Band gaps of crystals of two elements

Listed below are 7 crystals of two elements with their band gaps, as calculated with PBEsol in PySCF 2.15.1. Before these calculations, all structures had been relaxed using r2SCAN. Mean atomic masses were taken from the composition given by each formula and were not part of the calculated results. PBEsol usually gives band gaps smaller than those measured, and this was expected to apply here as well.

```
crystal	structure	band gap (eV)	mean atomic mass (u)
NaH	rock salt	3.66	12.00
Rb2O	antifluorite	1.52	62.31
CdSe	wurtzite	0.45	95.69
GeTe	P6_3/mmc	0.00	100.11
SnTe	P6_3/mmc	0.16	123.16
PbTe	P6_3/mmc	0.84	167.40
BaPt5	P6/mmm	0.00	185.46
```

Crystals with a higher mean atomic mass tended to have a smaller band gap. An exception was PbTe: its mean atomic mass of 167.40 u was higher than the 100.11 u of GeTe, yet its band gap, 0.84 eV, was larger than that of GeTe, 0.00 eV. The series GeTe 0.00 eV, SnTe 0.16 eV, PbTe 0.84 eV showed the band gap increasing steadily as one element moved down its group.